**Crystals of space group Cm that contain antimony: band gap, density and mean nearest-neighbour distance**

Below are the band gap, density and mean nearest-neighbour distance of 8 crystals of space group Cm that contain antimony. All values were calculated with PBE in VASP.

| crystal | band gap (eV) | density (g/cm³) | mean nearest-neighbour distance (Å) |
|---|---|---|---|
| Al5InSb6 | 0.72 | 4.4 | 2.71 |
| Al8GaInSb10 | 0.74 | 4.4 | 2.70 |
| Al5GaSb6 | 0.82 | 4.3 | 2.70 |
| AlGa5Sb5P | 0.00 | 5.0 | 2.59 |
| Al2Ga2InSbAs4 | 0.27 | 4.7 | 2.52 |
| Ga4SbAs5 | 0.00 | 5.2 | 2.52 |
| Al4SbP3 | 0.75 | 2.9 | 2.41 |
| AlInB6Sb4P4 | 0.00 | 4.8 | 2.06 |

The density and the band gap tend to move in opposite directions: a higher density usually goes with a smaller band gap. Al5GaSb6 and Al4SbP3 break the pattern. The density is 4.3 g/cm³ for Al5GaSb6 and 2.9 g/cm³ for Al4SbP3, yet the band gap of Al5GaSb6, 0.82 eV, is larger than the 0.75 eV of Al4SbP3.